## Reading a table of films that contain tin: density of states near the Fermi level and work function

The table below lists the density of states near the Fermi level and work function of 9 films that contain tin, all calculated with PBEsol in CP2K 2026.2.

```
crystal            crystal structure                     film  DOS within 0.2 eV of the Fermi level (states/eV per atom)  work function (eV)
Rh2Sn(100)                      Pnma                    8.3 Å                                                       0.99                4.27
Ni3Sn4(001)                     C2/m                    5.0 Å                                                       0.71                4.45
Na3Sn(100)                    I4/mmm                    9.6 Å                                                       0.55                3.12
AuSn(10-10)                        –   8 Å, Sn at the surface                                                       0.51                4.20
NiCuAgSn(100)                 Pmn2_1                    8.7 Å                                                       0.49                4.57
Ge2Sn3Sb5(100)                     –  15 Å, Ge at the surface                                                       0.48                4.48
Sr5Al12Sn8(100)                    –  11 Å, Sn at the surface                                                       0.46                3.92
Ag4Au3Sn8(001)                     –  10 Å, Ag at the surface                                                       0.46                4.33
Al3Ga5Au5Sn2(110)                  –  11 Å, Sn at the surface                                                       0.36                4.45
```

Looking down the work function column, the values run from 3.12 eV for Na3Sn(100) up to 4.57 eV for NiCuAgSn(100). Setting the work function against the density of states near the Fermi level, we find no consistent pattern in these crystals.